**Calculated shear modulus and longitudinal speed of sound of crystals that contain chlorine**

The following 11 crystals that contain chlorine are listed with their shear modulus and longitudinal speed of sound, as calculated with PET-MAD-S 1.6+D3(BJ) in the program UPET.

| crystal | structure | shear modulus (GPa) | longitudinal speed of sound (km/s) |
|---|---|---|---|
| BaSrCa2N2Cl2 | R3m | 36.41 | 5.162 |
| BaCaNCl | R3m | 29.89 | 4.689 |
| Rb2Ca2BrCl5 | Cmmm | 13.59 | 4.062 |
| Ba3CaCl8 | Pm-3m | 12.49 | 4.004 |
| NaAgCl2 | P4/mmm | 13.49 | 3.886 |
| La2BrCl5 | Pm | 18.03 | 3.815 |
| LiAsCl6 | R-3 | 13.66 | 3.795 |
| La2Br5Cl | Pm | 16.47 | 3.364 |
| CsSnCl3 | cubic perovskite | 10.44 | 3.357 |
| Ag4I3Cl | Pm-3m | 12.11 | 2.952 |
| CsRbSnCl6 | F-43m | 8.67 | 2.760 |

The shear modulus generally follows the longitudinal speed of sound. A higher longitudinal speed of sound usually comes with a higher shear modulus, though not in every case. The trend does not hold everywhere. Compared with La2Br5Cl, Ba3CaCl8 has a higher longitudinal speed of sound (4.004 km/s against 3.364 km/s), but its shear modulus is lower (12.49 GPa against 16.47 GPa). The same holds for Rb2Ca2BrCl5 and La2BrCl5: although Rb2Ca2BrCl5 has a higher longitudinal speed of sound, 4.062 km/s compared with 3.815 km/s, its shear modulus (13.59 GPa) is lower than that of La2BrCl5 (18.03 GPa).